## Calculated Young's modulus, Debye temperature and linear thermal expansion coefficient at 300 K of crystals of space group P-3m1

For 17 crystals of space group P-3m1, the table gives the Young's modulus, Debye temperature and linear thermal expansion coefficient at 300 K obtained from PET-OMAD-S calculations in UPET. The mean atomic mass is not a calculated result but follows from the formula.

```
crystal   Young's modulus (GPa)  mean atomic mass (u)  elastic Debye temperature (K)  linear thermal expansion at 300 K (×10⁻⁶/K)
ZrHf2C3                  376.50                 80.71                         537.69                                            5
CaMg2Bi2                  58.47                101.33                         218.13                                           18
Al3Rh2Ru                 281.52                 64.64                         518.14                                            9
Be2AlRh3                 253.83                 58.96                         500.05                                           10
TaMoC2                   504.91                 75.23                         627.06                                            6
ZnBe2Cu3                 142.67                 45.67                         416.25                                           16
CsRb2I3                   18.90                114.09                         123.79                                           43
Y2O3                     131.01                 45.16                         413.92                                           12
Li2MgAg3                  44.84                 60.30                         215.83                                           29
Y3Mg2Tl                   52.98                 86.62                         215.12                                           16
Sc3Ag2Ir                 113.40                 90.47                         287.77                                           12
GaIn2N3                  234.18                 56.90                         489.97                                           15
Al3NiRu2                 278.05                 56.96                         545.53                                            9
Cd3TeSe2                  64.87                103.80                         213.28                                           22
KAu3Se2                   17.61                131.32                         101.19                                           35
SrMg2As2                  85.04                 57.21                         342.00                                           15
CaMg2N2                  188.46                 23.34                         715.16                                           11
```

Of all entries, CaMg2N2 shows the highest Debye temperature and KAu3Se2 the lowest, with 715.16 K and 101.19 K respectively. In general, a higher Young's modulus goes with a higher Debye temperature in this table.

Compare Al3Rh2Ru and CaMg2N2. Although the Young's modulus of Al3Rh2Ru is higher (281.52 GPa against 188.46 GPa), its Debye temperature (518.14 K) is lower than the 715.16 K of CaMg2N2. Averaged over the 3 crystals that contain aluminium, the Debye temperature comes to 521.24 K. For the others the mean is 351.23 K.